For 11 crystals of space group P2_1/c that contain fluorine I ran r2SCAN calculations in VASP. The table gives the resulting maximum atomic spin moments. I relaxed all crystal structures with PBE+U before these calculations. The mean atomic mass column comes straight from the formula.

```json
[
  {"crystal": "FeSeO3F", "max. spin moment of an atom (μB)": 4.16, "mean atomic mass (u)": 33.64},
  {"crystal": "MnAu2F8", "max. spin moment of an atom (μB)": 4.52, "mean atomic mass (u)": 54.62},
  {"crystal": "VCuO2F2", "max. spin moment of an atom (μB)": 0.77, "mean atomic mass (u)": 30.75},
  {"crystal": "NaCo3O2F6", "max. spin moment of an atom (μB)": 3.08, "mean atomic mass (u)": 28.81},
  {"crystal": "NiRh2F8", "max. spin moment of an atom (μB)": 1.75, "mean atomic mass (u)": 37.86},
  {"crystal": "Na2NiAgF6", "max. spin moment of an atom (μB)": 1.73, "mean atomic mass (u)": 32.65},
  {"crystal": "MnCrCd2F10", "max. spin moment of an atom (μB)": 3.75, "mean atomic mass (u)": 37.27},
  {"crystal": "FeTeO3F", "max. spin moment of an atom (μB)": 4.15, "mean atomic mass (u)": 41.74},
  {"crystal": "NaVAg2F6", "max. spin moment of an atom (μB)": 1.86, "mean atomic mass (u)": 40.37},
  {"crystal": "Na2LiFeF6", "max. spin moment of an atom (μB)": 4.28, "mean atomic mass (u)": 22.28},
  {"crystal": "FeSO3F", "max. spin moment of an atom (μB)": 4.17, "mean atomic mass (u)": 25.82}
]
```

In this table the mean atomic mass does not follow the maximum atomic spin moment in any clear way. Crystals that contain iron (4 of them) show a mean maximum atomic spin moment of 4.19 μB. The others show 2.49 μB. The maximum atomic spin moment hardly differs between FeTeO3F (4.15 μB) and FeSO3F (4.17 μB). The mean atomic mass does: 41.74 u against 25.82 u.